The following table gives the ionisation energy and electron affinity for 12 films that contain tin. Every entry is the result of an r2SCAN calculation performed with VASP. The atomic positions and cell shapes are those obtained by an earlier relaxation with PBEsol.

| crystal | crystal structure | film | ionisation energy (eV) | electron affinity (eV) |
|---|---|---|---|---|
| Si3Ge2Sn(100) | Imm2 | 8.0 Å, H-capped | 4.559 | 3.471 |
| SnSeS(110) | I4_1md | 5.3 Å | 5.697 | 4.622 |
| Mg2Sn(110) | antifluorite | 14.3 Å | 3.861 | 3.460 |
| GeSn4Te5(11-20) | R-3m | 4.4 Å | 4.513 | 3.772 |
| Ca2ZrSnS6(010) | P2_1/c | 10.5 Å | 6.306 | 5.139 |
| SnO2(001) | P4_2/mnm | 8.0 Å | 6.711 | 5.671 |
| SiSnC2(11-20) | R3m | 10.0 Å | 5.145 | 4.546 |
| SnC(10-10) | P6_3mc | 12.3 Å, H-capped | 4.611 | 2.802 |
| SiSn(11-20) | P3m1 | 8.5 Å, H-capped | 4.751 | 3.315 |
| Sn2TeS(010) | Cm | 4.3 Å | 4.974 | 3.600 |
| SnPbTeSe(11-20) | R3m | 6.6 Å | 4.447 | 3.988 |
| Ge2SnTe2Se(010) | Cm | 6.3 Å | 4.736 | 4.202 |

By and large, ionisation energy and electron affinity move in the same direction in this table. A counterexample: SiSn(11-20) (ionisation energy 4.751 eV, electron affinity 3.315 eV) and SnPbTeSe(11-20) (ionisation energy 4.447 eV, electron affinity 3.988 eV). The ionisation energy of SiSn(11-20) is higher, yet its electron affinity is smaller. Averaged over the 3 crystals that contain sulfur, the ionisation energy is 5.659 eV. For the remaining crystals the mean is 4.815 eV. The ionisation energy ranges from 3.861 eV for Mg2Sn(110) to 6.711 eV for SnO2(001).